### Band gap, mean nearest-neighbour distance and ionisation energy for a set of films that contain scandium

Calculations with r2SCAN, carried out in VASP, give the band gap, mean nearest-neighbour distance and ionisation energy of the 16 films that contain scandium listed below.

```json
[
  {"crystal": "Sc2O3(0001)", "crystal structure": "P-3m1", "film": "5.5 Å", "band gap (eV)": 4.5, "mean nearest-neighbour distance (Å)": 2.1240, "ionisation energy (eV)": 7.4},
  {"crystal": "Sc2TaNbO8(001)", "crystal structure": "Immm", "film": "10.3 Å", "band gap (eV)": 2.5, "mean nearest-neighbour distance (Å)": 1.9751, "ionisation energy (eV)": 7.3},
  {"crystal": "ScNbO4(001)", "crystal structure": "P2/c", "film": "5.1 Å", "band gap (eV)": 3.2, "mean nearest-neighbour distance (Å)": 1.8946, "ionisation energy (eV)": 7.1},
  {"crystal": "ScInO3(0001)", "crystal structure": "R-3", "film": "9.6 Å", "band gap (eV)": 3.5, "mean nearest-neighbour distance (Å)": 2.0646, "ionisation energy (eV)": 6.5},
  {"crystal": "YScO3(010)", "crystal structure": "P2_1/m", "film": "3.7 Å", "band gap (eV)": 4.1, "mean nearest-neighbour distance (Å)": 2.0542, "ionisation energy (eV)": 5.5},
  {"crystal": "ScGaN2(11-20)", "crystal structure": "P3m1", "film": "10.1 Å", "band gap (eV)": 2.3, "mean nearest-neighbour distance (Å)": 1.9513, "ionisation energy (eV)": 4.5},
  {"crystal": "YSc2In3N6(100)", "crystal structure": "C2/m", "film": "20.9 Å", "band gap (eV)": 1.8, "mean nearest-neighbour distance (Å)": 2.2787, "ionisation energy (eV)": 4.4},
  {"crystal": "ScTaO4(010)", "crystal structure": "P-1", "film": "5.1 Å", "band gap (eV)": 3.1, "mean nearest-neighbour distance (Å)": 1.9380, "ionisation energy (eV)": 4.0},
  {"crystal": "Sc4InN5(010)", "crystal structure": "Immm", "film": "9.0 Å", "band gap (eV)": 1.1, "mean nearest-neighbour distance (Å)": 2.2168, "ionisation energy (eV)": 4.0},
  {"crystal": "YScInN3(010)", "crystal structure": "Imm2", "film": "9.4 Å", "band gap (eV)": 1.7, "mean nearest-neighbour distance (Å)": 2.2768, "ionisation energy (eV)": 4.0},
  {"crystal": "YSc5N6(010)", "crystal structure": "Cmmm", "film": "13.6 Å", "band gap (eV)": 0.4, "mean nearest-neighbour distance (Å)": 2.2284, "ionisation energy (eV)": 3.9},
  {"crystal": "Sc4AlN5(010)", "crystal structure": "Immm", "film": "8.9 Å", "band gap (eV)": 0.8, "mean nearest-neighbour distance (Å)": 2.1497, "ionisation energy (eV)": 3.8},
  {"crystal": "LuScAlN3(010)", "crystal structure": "Imm2", "film": "9.0 Å", "band gap (eV)": 1.0, "mean nearest-neighbour distance (Å)": 2.1279, "ionisation energy (eV)": 3.6},
  {"crystal": "YSc2InN4(100)", "crystal structure": "I4/mmm", "film": "4.6 Å", "band gap (eV)": 1.5, "mean nearest-neighbour distance (Å)": 2.1929, "ionisation energy (eV)": 3.6},
  {"crystal": "YSc4N5(001)", "crystal structure": "I4/m", "film": "4.6 Å", "band gap (eV)": 1.0, "mean nearest-neighbour distance (Å)": 2.1502, "ionisation energy (eV)": 3.3},
  {"crystal": "YScN2(100)", "crystal structure": "P4/nmm", "film": "10.1 Å", "band gap (eV)": 0.9, "mean nearest-neighbour distance (Å)": 2.1960, "ionisation energy (eV)": 3.1}
]
```

Where the ionisation energy is higher, the band gap is mostly larger too. Compared with YSc4N5(001), YSc5N6(010) has the higher ionisation energy (3.9 eV against 3.3 eV). Even so, its band gap is smaller: 0.4 eV against 1.0 eV. The band gap spans from 0.4 eV for YSc5N6(010) up to 4.5 eV for Sc2O3(0001). Sc2O3(0001) and Sc2TaNbO8(001) have nearly the same ionisation energy, 7.4 eV and 7.3 eV, but clearly different band gap, 4.5 eV and 2.5 eV.